**Films with (100) faces, calculated minimum direct gap and ionisation energy**

Entries: 7 films with (100) faces. For each, minimum direct gap and ionisation energy as calculated with HSEsol (unnamed code). Before the runs, all structures had been relaxed with HSE06.

| crystal | crystal structure | film | minimum direct gap (eV) | ionisation energy (eV) |
|---|---|---|---|---|
| Zn2GeSnAs4(100) | I-4 | 14.4 Å | 1.0 | 5.40 |
| MgSn2Pb2Se5(100) | Imm2 | 8.3 Å | 1.5 | 4.81 |
| MgZn2Hg2Te5(100) | I-4m2 | 4.5 Å | 2.3 | 5.61 |
| Zn4CdTeSe4(100) | Imm2 | 8.2 Å | 2.4 | 6.02 |
| Mg2InCuS4(100) | I-42m | 11.2 Å | 2.5 | 5.80 |
| Zn4CdTe4Se(100) | Imm2 | 6.4 Å | 2.5 | 5.89 |
| ScHfTaO6(100) | P4_2nm | 9.6 Å | 5.3 | 8.89 |

Crystals with a higher ionisation energy mostly have a larger minimum direct gap as well. Counterexample: ionisation energy of Zn4CdTeSe4(100) is higher than that of Mg2InCuS4(100) (6.02 eV, 5.80 eV), yet the minimum direct gap of Zn4CdTeSe4(100) is smaller (2.4 eV, 2.5 eV). Of all entries, ScHfTaO6(100) has the highest ionisation energy and MgSn2Pb2Se5(100) the lowest (8.89 eV and 4.81 eV).